# Band gap, electron affinity, surface energy and mean nearest-neighbour distance of films with (11-20) faces

What we had here were 12 films with (11-20) faces, and for each of them we calculated the band gap, electron affinity, surface energy and mean nearest-neighbour distance with PBEsol, using the unnamed plane-wave code.

```
crystal	crystal structure	film	band gap (eV)	electron affinity (eV)	surface energy (J/m²)	mean nearest-neighbour distance (Å)
Hg2TeSe(11-20)	P3m1	11.2 Å	0.49	4.63	0.1	2.659
ZnCdTe2(11-20)	P3m1	6.6 Å	1.92	3.55	0.3	2.634
LiGdSe2(11-20)	R-3m	8.1 Å	0.95	3.82	0.8	2.620
ScTlS2(11-20)	P6_3/mmc	7.5 Å	1.66	3.11	0.6	2.586
Al4SbAsP2(11-20)	R3m	10.0 Å	0.34	4.67	0.7	2.397
Al2InAsP2(11-20)	P3m1	8.0 Å	1.27	4.23	0.8	2.386
In3P2N(11-20)	P3m1	5.9 Å	0.58	4.50	0.7	2.319
Mg2Zn3S5(11-20)	R3m	7.7 Å	2.79	3.40	0.5	2.302
In2AsN(11-20)	R3m	3.9 Å	1.33	3.93	0.4	2.200
ZnCd2HgO4(11-20)	P3m1	6.9 Å	0.79	5.01	0.5	2.022
CuScO2(11-20)	R-3m	9.6 Å	2.29	2.02	1.1	1.863
MgSiN2(11-20)	P3m1	10.8 Å	1.66	2.93	0.9	1.770
```

There was a rough trend the other way round: a larger electron affinity tended to come with a smaller band gap. One exception was Mg2Zn3S5(11-20) against MgSiN2(11-20). Mg2Zn3S5(11-20) had the larger electron affinity (3.40 eV against 2.93 eV), yet its band gap was larger, 2.79 eV against 1.66 eV. We grouped together the 3 crystals that contain phosphorus. Their band gap averaged 0.73 eV, while the other crystals averaged 1.54 eV. Mg2Zn3S5(11-20) stood out with the largest band gap of the set, 2.79 eV, and Al4SbAsP2(11-20) with the smallest band gap, 0.34 eV.